**Calculated mean nearest-neighbour distance and maximum zone-centre phonon frequency without LO shift for crystals that contain sodium**

We report the mean nearest-neighbour distance and maximum zone-centre phonon frequency without LO shift of 10 crystals that contain sodium. Each value was calculated with PBE, as implemented in SIESTA 5.4.2.

| crystal | mean nearest-neighbour distance (Å) | max. phonon at Γ, no LO shift (cm⁻¹) |
|---|---|---|
| NaInO (half-Heusler) | 2.6653 | 181.05 |
| Na3As (P6_3/mmc) | 2.9719 | 215.16 |
| NaCuO (half-Heusler) | 2.3241 | 291.27 |
| Na2O (Pn-3m) | 2.1888 | 425.09 |
| Na5LiS6 (Amm2) | 2.5214 | 443.98 |
| Na6LiCuS4 (C2/m) | 2.5200 | 485.57 |
| Na6LiAuS4 (C2/m) | 2.5699 | 490.08 |
| NaLiBi2O6 (R3) | 2.1726 | 535.52 |
| NaLiTa2O4 (P-3m1) | 2.1766 | 649.06 |
| Na2TaNbO6 (R3) | 2.0345 | 903.51 |

The mean nearest-neighbour distance mostly decreases as the maximum zone-centre phonon frequency without LO shift increases. Na6LiAuS4 departs from this trend. Its maximum zone-centre phonon frequency without LO shift is higher than that of NaCuO (490.08 cm⁻¹ against 291.27 cm⁻¹), yet its mean nearest-neighbour distance is larger (2.5699 Å against 2.3241 Å). Values of the mean nearest-neighbour distance lie between 2.0345 Å, for Na2TaNbO6, and 2.9719 Å, for Na3As.

Some of these crystals exist only on paper, and calculations of this kind cannot show whether all of them can be made.